Calculated gap between filled and empty levels and maximum shift of a host atom for sulfur vacancies

Below are calculated gap between filled and empty levels and maximum shift of a host atom for 18 sulfur vacancies. Method: PBEsol, program: unnamed code.

| crystal | crystal structure | defect | gap between filled and empty levels (eV) | max. shift of a host atom (Å) |
|---|---|---|---|---|
| ZrHf2SeS5 | – | S vacancy (site 1 of 3), sheet, cell of 35 atoms | 0.00 | 0.40 |
| ZnCd5S6 | P3m1 | S vacancy (site 4 of 6), cell of 47 atoms | 0.94 | 0.81 |
| HfSn3SeS7 | R3m | S vacancy (site 1 of 3), cell of 23 atoms | 0.00 | 0.51 |
| FeS2 | Pnnm | S vacancy, cell of 23 atoms | 0.00 | 0.20 |
| PbS | rock salt | S vacancy, cell of 53 atoms | 0.00 | 0.06 |
| AlGaS3 | R3c | S vacancy, cell of 39 atoms | 1.55 | 0.95 |
| Zn3Cd2Te2S3 | R3m | S vacancy (site 2 of 3), cell of 29 atoms | 0.45 | 0.47 |
| MgZnCd2S4 | Pm | S vacancy (next to 3 Cd and 1 Mg), cell of 31 atoms | 2.17 | 1.11 |
| ZrSeS | – | S vacancy, sheet, cell of 35 atoms | 0.00 | 0.40 |
| Cd3Se2S | Cm | S vacancy (site 1 of 2), cell of 35 atoms | 1.23 | 0.64 |
| Zn5Se2S3 | R3m | S vacancy (site 3 of 3), cell of 29 atoms | 1.34 | 0.67 |
| SrSnS3 | Pnma | S vacancy (next to 2 Sn), cell of 39 atoms | 0.34 | 0.47 |
| Pb2SeS | P2/m | S vacancy (site 1 of 2), cell of 23 atoms | 0.00 | 0.10 |
| Zn3Hg2S5 | R3m | S vacancy (site 3 of 5), cell of 29 atoms | 0.56 | 0.68 |
| W4SeS7 | – | S vacancy (site 2 of 3), sheet, cell of 35 atoms | 1.37 | 0.09 |
| Ge2SeS | – | S vacancy, sheet, cell of 31 atoms | 0.60 | 0.47 |
| ScTlS2 | P6_3/mmc | S vacancy, +1% biaxial strain in the (0001) plane, cell of 31 atoms | 0.00 | 0.16 |
| ZnS | R3m | S vacancy (site 5 of 5), cell of 29 atoms | 2.05 | 0.52 |

There is a rough trend. A larger gap between filled and empty levels usually comes with a larger maximum shift of a host atom. The S vacancy in W4SeS7 and the S vacancy in HfSn3SeS7 go against this. The S vacancy in W4SeS7 has the larger gap between filled and empty levels of the two (1.37 eV against 0.00 eV), yet its maximum shift of a host atom is smaller: 0.09 Å against 0.51 Å. The maximum shift of a host atom runs from 0.06 Å for the S vacancy in PbS up to 1.11 Å for the S vacancy in MgZnCd2S4.